Calculations with PBEsol in Quantum ESPRESSO 7.5 gave the formation energy and band gap of 8 crystals that contain scandium, which are listed in the table. Mean atomic masses were taken from the chemical formulas, not from the calculations.

```
crystal             mean atomic mass (u)  formation energy (eV/atom)  band gap (eV)
YSc3Al2N6 (Cm)                        30                       -1.62          2.026
Sc3Al2InN6 (Amm2)                     32                       -1.37          1.430
ScAl2InN4 (P4/mmm)                    34                       -0.97          0.356
ScGaN2 (Pmmn)                         36                       -1.11          1.435
YSc2Ga3N6 (C2)                        39                       -1.02          1.367
Sc2Cu2SeS3 (C2)                       49                       -1.12          1.094
ScBiO3 (Cm)                           60                       -2.32          2.080
Sc3RhRu2 (P-3m1)                      73                       -0.69          0.000
```

Of all entries, ScBiO3 gave the largest band gap (2.080 eV) and Sc3RhRu2 the smallest (0.000 eV). In general, the band gap was smaller where the formation energy was higher. ScGaN2 (formation energy -1.11 eV/atom, band gap 1.435 eV) and Sc3Al2InN6 (formation energy -1.37 eV/atom, band gap 1.430 eV) did not fit: the crystal with the higher formation energy had the larger band gap.

With PBEsol, calculated band gaps typically fall below measured values. These calculations did not show whether all of these crystals can be made, and some exist only on paper.